Using VASP 6.6.1 with HSE06, the minimum direct gap and electron affinity were calculated for 10 films that contain tin, and the table below gives the values. Relaxed structures were taken from a prior step with PBEsol.

<table>
<tr><th>crystal</th><th>crystal structure</th><th>film</th><th>minimum direct gap (eV)</th><th>electron affinity (eV)</th></tr>
<tr><td>Sn3N4(0001)</td><td>P6_3/m</td><td>5.2 Å</td><td>1.133</td><td>5.375</td></tr>
<tr><td>SnO2(0001)</td><td>P3_221</td><td>10.4 Å</td><td>3.322</td><td>5.196</td></tr>
<tr><td>SnSeS(110)</td><td>I4_1md</td><td>7.9 Å</td><td>1.527</td><td>4.818</td></tr>
<tr><td>CdSnAs2(110)</td><td>I-42d</td><td>6.5 Å</td><td>1.038</td><td>4.583</td></tr>
<tr><td>ZnSnAs2(110)</td><td>I-42d</td><td>4.1 Å</td><td>1.878</td><td>4.000</td></tr>
<tr><td>Ge2SnTe2Se(11-20)</td><td>P3m1</td><td>8.3 Å</td><td>1.052</td><td>3.939</td></tr>
<tr><td>SnPbTeS(11-20)</td><td>R3m</td><td>6.5 Å</td><td>0.852</td><td>3.892</td></tr>
<tr><td>SnSe(110)</td><td>rock salt</td><td>8.4 Å</td><td>1.150</td><td>3.677</td></tr>
<tr><td>Ge2SnSe3(11-20)</td><td>P3m1</td><td>4.0 Å</td><td>1.882</td><td>3.620</td></tr>
<tr><td>Li2SnN2(11-20)</td><td>P-3m1</td><td>8.1 Å</td><td>1.721</td><td>3.308</td></tr>
</table>

Comparing minimum direct gap with electron affinity across the table reveals no clear pattern. For Sn3N4(0001), the minimum direct gap is 1.133 eV and the electron affinity is 5.375 eV. For SnSe(110), the minimum direct gap is nearly the same at 1.150 eV, while the electron affinity is clearly different at 3.677 eV.